Results for crystals that contain selenium: maximum zone-centre phonon frequency without LO shift and density

This table collects the maximum zone-centre phonon frequency without LO shift and density of 10 crystals that contain selenium. The values come from PET-OMAD-S calculations carried out in UPET 0.3.1.

| crystal | structure | max. phonon at Γ, no LO shift (cm⁻¹) | density (g/cm³) |
|---|---|---|---|
| Pb2SeS | P4/mmm | 90 | 8.05 |
| Cd2Sn2TeSe3 | P4/mmm | 143 | 6.76 |
| In5AuSe8 | F-43m | 222 | 6.42 |
| Ge3SnSe4 | Cmmm | 162 | 5.98 |
| ZnCuAgSiSe4 | I-4 | 392 | 5.45 |
| ZnCd4Se2S3 | Imm2 | 305 | 5.16 |
| WSe3 | P4/mbm | 346 | 4.99 |
| AlInSe2 | C2/c | 401 | 4.97 |
| NaGaSe2 | R-3m | 236 | 4.86 |
| Zn3Cd2SeS4 | R3m | 338 | 4.75 |

The maximum zone-centre phonon frequency without LO shift and the density broadly move in opposite directions across the table. The trend does not hold for ZnCuAgSiSe4 against NaGaSe2. Although ZnCuAgSiSe4 has a higher maximum zone-centre phonon frequency without LO shift, 392 cm⁻¹ compared with 236 cm⁻¹, its density of 5.45 g/cm³ is higher than the 4.86 g/cm³ of NaGaSe2. At the two ends of the range in maximum zone-centre phonon frequency without LO shift stand AlInSe2, with 401 cm⁻¹, and Pb2SeS, with 90 cm⁻¹.